Computed Poisson's ratio, mean nearest-neighbour distance, formation energy and transverse speed of sound for a set of crystals that contain antimony

This section turns to 17 crystals that contain antimony, whose Poisson's ratio, mean nearest-neighbour distance, formation energy and transverse speed of sound were computed with PBE as implemented in VASP 6.6.1 and are listed in the table that follows.

| crystal | Poisson's ratio | mean nearest-neighbour distance (Å) | formation energy (eV/atom) | transverse speed of sound (km/s) |
|---|---|---|---|---|
| Ca2Cd2SbAsI2 (Fmm2) | 0.3892 | 2.80 | -0.727 | 1.010 |
| Na2LiSbI6 (P4/m) | 0.3513 | 3.09 | -0.885 | 1.050 |
| Ca3SbAs (Pmm2) | 0.3381 | 3.00 | -0.915 | 1.888 |
| K2BiSbO6 (R3) | 0.2975 | 2.17 | -1.415 | 2.327 |
| K4AgAuSb2 (C2/m) | 0.2885 | 3.15 | -0.469 | 1.426 |
| In4SbP3 (P-43m) | 0.2835 | 2.64 | -0.163 | 2.313 |
| InAlSb2 (P3m1) | 0.2678 | 2.74 | -0.120 | 2.189 |
| Al2In2SbAs2P (Pm) | 0.2653 | 2.51 | -0.290 | 2.609 |
| Al3InSb2P2 (Pmm2) | 0.2642 | 2.52 | -0.262 | 2.886 |
| Zr4Co4Sb3As (P-43m) | 0.2626 | 2.60 | -0.772 | 3.151 |
| AlSb (wurtzite) | 0.2607 | 2.70 | -0.159 | 2.627 |
| Al2SbAs (Pmm2) | 0.2537 | 2.55 | -0.299 | 2.932 |
| Al3Ga3Sb3As2P (P31m) | 0.2483 | 2.50 | -0.268 | 2.782 |
| Al2Ga2Sb3As (R3m) | 0.2465 | 2.62 | -0.190 | 2.575 |
| AlGa3Sb2P2 (Amm2) | 0.2415 | 2.49 | -0.242 | 2.869 |
| Ga4SbP3 (P-43m) | 0.2295 | 2.44 | -0.294 | 3.111 |
| Ga4SbAs2P (Cm) | 0.2293 | 2.46 | -0.282 | 2.797 |

In most cases, a crystal whose transverse speed of sound is higher than that of another has the lower Poisson's ratio of the two, though some pairs depart from this pattern. The comparison between Al3InSb2P2 and Al2Ga2Sb3As does not fit this picture. The transverse speed of sound of Al3InSb2P2 is 2.886 km/s, higher than the 2.575 km/s of Al2Ga2Sb3As, but the Poisson's ratio of Al3InSb2P2 is higher, at 0.2642 compared with 0.2465.

The mean transverse speed of sound is 2.767 km/s among the 7 crystals that contain phosphorus and 2.118 km/s among those that do not. Within this set, Zr4Co4Sb3As has the highest transverse speed of sound, at 3.151 km/s, whereas Ca2Cd2SbAsI2 has the lowest transverse speed of sound, at 1.010 km/s.